Calculated density of states near the Fermi level and formation energy of crystals that contain boron

The 9 crystals that contain boron in the table below were treated with PBE in Quantum ESPRESSO 7.5, and their calculated density of states near the Fermi level and formation energy are listed. The column for mean atomic mass requires no calculation, since it is fixed by the formula of each crystal.

| crystal | mean atomic mass (u) | DOS within 0.2 eV of the Fermi level (states/eV per atom) | formation energy (eV/atom) |
|---|---|---|---|
| B2AsN (R3m) | 28 | 0.0 | 0.148 |
| ScBP2 (C2/m) | 29 | 0.3 | -0.596 |
| TiFeB2 (Pmn2_1) | 31 | 0.5 | -0.616 |
| TiMo2B6 (R-3m) | 34 | 0.4 | -0.579 |
| FeCoNi2B4 (Pm) | 34 | 0.4 | -0.316 |
| NbMnB2 (Amm2) | 42 | 0.5 | -0.553 |
| HfTiB2 (P2_1/m) | 62 | 0.5 | -0.743 |
| InB4Sb4As (R3m) | 72 | 0.2 | 0.336 |
| InB2Sb3 (Imm2) | 84 | 0.1 | 0.375 |

Crystals with a higher density of states near the Fermi level generally have a lower formation energy. The comparison of NbMnB2 with ScBP2 runs counter to this trend. Although NbMnB2 has the higher density of states near the Fermi level of the two (0.5 states/eV per atom against 0.3 states/eV per atom), its formation energy is higher (-0.553 eV/atom against -0.596 eV/atom). InB2Sb3 shows the highest formation energy (0.375 eV/atom) and HfTiB2 the lowest (-0.743 eV/atom).